Table of maximum shift of a host atom, outward shift of the neighbours and defect formation energy for silicon vacancies

VASP calculations with PBE supplied the maximum shift of a host atom, outward shift of the neighbours and defect formation energy of the 18 silicon vacancies tabulated below.

```
crystal        crystal structure                                                      defect  max. shift of a host atom (Å)  mean outward shift of neighbours (Å)  defect formation energy (eV)
Si5GeN8                       Pm                  Si vacancy (site 5 of 5), cell of 27 atoms                           0.24                                 0.174                        11.180
VInSi2O8                   I-4m2                  Si vacancy (site 1 of 2), cell of 35 atoms                           0.70                                 0.235                        10.844
Lu2TaNbSi4O16              P-4m2                  Si vacancy (site 1 of 3), cell of 23 atoms                           1.23                                −0.236                        10.447
Si5SnC6                     P3m1                  Si vacancy (site 2 of 5), cell of 35 atoms                           0.38                                 0.334                         7.088
Si4GeSn2C5                    Pm                  Si vacancy (site 4 of 4), cell of 23 atoms                           0.39                                 0.280                         5.990
NbSiC2                    P6_3mc                                Si vacancy, cell of 31 atoms                           0.26                                 0.206                         4.031
Si                       diamond                                Si vacancy, cell of 31 atoms                           0.09                                −0.089                         3.756
Si13Ge                       R3m                Si vacancy (site 10 of 13), cell of 41 atoms                           0.56                                −0.255                         3.470
Si7Sn                      P-4m2                  Si vacancy (site 3 of 4), cell of 31 atoms                           0.16                                −0.129                         3.404
NiIrSi2                   Pmn2_1                  Si vacancy (site 2 of 2), cell of 31 atoms                           0.12                                −0.017                         2.902
WMoSi4                      Cmmm   Si vacancy (next to 3 Mo, 5 Si and 2 W), cell of 35 atoms                           0.16                                −0.025                         2.707
SiGe                      Pmc2_1        Si vacancy (next to 3 Ge and 1 Si), cell of 23 atoms                           0.46                                −0.329                         2.656
Pd6Si2Ge                     P-6                  Si vacancy (site 1 of 2), cell of 26 atoms                           0.27                                 0.070                         2.561
TaSi2                     P6_422                                Si vacancy, cell of 26 atoms                           0.12                                −0.025                         2.127
Ti3TaSi4                    Pmmm                  Si vacancy (site 1 of 2), cell of 31 atoms                           0.14                                −0.035                         1.990
CoNi3Si8                    Cmmm  Si vacancy (next to 2 Co, 2 Ni and 6 Si), cell of 23 atoms                           0.07                                −0.006                         1.531
TiSi                        Cmmm                                Si vacancy, cell of 31 atoms                           0.06                                −0.013                         0.926
Pt2Si3                  P6_3/mmc                  Si vacancy (4-fold site), cell of 29 atoms                           0.12                                 0.055                         0.736
```

The defect formation energy ranges from 0.736 eV for the Si vacancy in Pt2Si3 to 11.180 eV for the Si vacancy in Si5GeN8. In most cases, a crystal whose defect formation energy is higher also has a larger maximum shift of a host atom. Compared with the Si vacancy in Si13Ge, the Si vacancy in Si5GeN8 has a higher defect formation energy, 11.180 eV against 3.470 eV. Even so, its maximum shift of a host atom of 0.24 Å is smaller than that of the Si vacancy in Si13Ge, 0.56 Å.

Neutral defects are assumed throughout, with energies for atoms exchanged with the pure elements.